## Calculated maximum shift of a host atom and outward shift of the neighbours of zirconium vacancies

For 8 zirconium vacancies, the maximum shift of a host atom and outward shift of the neighbours were computed with PBE, using VASP 6.6.1. The results are given in the table.

```
crystal,crystal structure,defect,max. shift of a host atom (Å),mean outward shift of neighbours (Å)
ZrCdSb2,P3m1,"Zr vacancy, cell of 35 atoms",0.19,-0.03
ZrHf3O8,P-4m2,"Zr vacancy, cell of 47 atoms",0.17,0.11
Zr3AlN,Cmcm,"Zr vacancy (15-fold site), cell of 29 atoms",0.14,0.14
ZrPtSi,Pnma,"Zr vacancy, cell of 23 atoms",0.13,-0.03
ZrSi,Cmcm,"Zr vacancy, cell of 27 atoms",0.10,-0.06
ZrHfC2,P4/mmm,"Zr vacancy, cell of 31 atoms",0.09,0.09
ZrN,rock salt,"Zr vacancy, cell of 31 atoms",0.06,0.06
Zr,hcp,"Zr vacancy, cell of 35 atoms",0.04,-0.02
```

The outward shift of the neighbours ranges from -0.06 Å for the Zr vacancy in ZrSi to 0.14 Å for the Zr vacancy in Zr3AlN. The outward shift of the neighbours and the maximum shift of a host atom do not appear to be related in any clear way for these crystals.